# Crystals of space group P-31m that contain nitrogen, computed lattice parameter a and shear modulus

The table lists lattice parameter a and shear modulus for 10 crystals of space group P-31m that contain nitrogen. All values were calculated with MACE-MPA-0 in MACE 0.3.16.

| crystal | a (Å) | shear modulus (GPa) |
|---|---|---|
| Mn2FeC6N6 | 6.0337 | 39 |
| Zr6C5N | 5.6828 | 143 |
| Nb6CN2 | 5.3889 | 91 |
| W2N | 5.2403 | 88 |
| HfNb5N6 | 5.1814 | 148 |
| HfTi5N6 | 5.1635 | 140 |
| V6PN2 | 5.1412 | 62 |
| Mo2N | 5.1071 | 83 |
| Mn2N | 4.8225 | 82 |
| Cr2N | 4.6709 | 111 |

The lattice parameter a is largest for Mn2FeC6N6 (6.0337 Å) and smallest for Cr2N (4.6709 Å). The shear modulus varies without clear relation to the lattice parameter a.